We calculated the formation energy and lattice parameter a of 11 crystals of space group R-3m that contain nitrogen. The method was r2SCAN+SOC, and the program was the unnamed code.

| crystal | formation energy (eV/atom) | a (Å) |
|---|---|---|
| LaHfN2 | -1.78 | 3.3382 |
| W3N2 | 0.07 | 2.7906 |
| InCd2N | 0.34 | 3.4301 |
| YHfN2 | -1.98 | 3.2962 |
| Ti3N2 | -1.68 | 2.9969 |
| InCu2N | 0.51 | 3.1536 |
| Zn2InN | 0.14 | 3.1857 |
| HfTiN2 | -1.89 | 3.1171 |
| ZrHfN2 | -1.92 | 3.2134 |
| Mg2InN | -0.57 | 3.2187 |
| Hf3N2 | -1.61 | 3.2071 |

Formation energy and lattice parameter a show no clear relation in this table. Of all crystals listed, InCd2N has the largest lattice parameter a (3.4301 Å). W3N2 has the smallest lattice parameter a (2.7906 Å).